The Young's modulus and minimum optical phonon frequency listed here for 9 crystals of space group Cm are calculated values. We obtained them with SevenNet-0 in SevenNet 0.13.0.

```
crystal	Young's modulus (GPa)	min. optical phonon at Γ (cm⁻¹)
AlWB3	211.2	178.1
Si5Sn7	36.7	25.0
Sc2InBN4	71.1	90.2
ZrTa5Si3C3	182.1	71.6
WSiGe	136.6	63.2
MgZn2CdTe4	33.6	35.0
AlGa2InSb4	38.5	41.9
Be3HgS4	80.7	49.0
Mg6Te3SeS2	38.1	46.5
```

AlWB3 has the highest minimum optical phonon frequency in the table, at 178.1 cm⁻¹. The lowest minimum optical phonon frequency belongs to Si5Sn7, at 25.0 cm⁻¹. As a rule, the Young's modulus is higher where the minimum optical phonon frequency is higher. This is a tendency, not a strict law. Sc2InBN4 and WSiGe are an example where the tendency fails: the minimum optical phonon frequency of Sc2InBN4 is higher (90.2 cm⁻¹ against 63.2 cm⁻¹), and still its Young's modulus, 71.1 GPa, is lower than the 136.6 GPa found for WSiGe.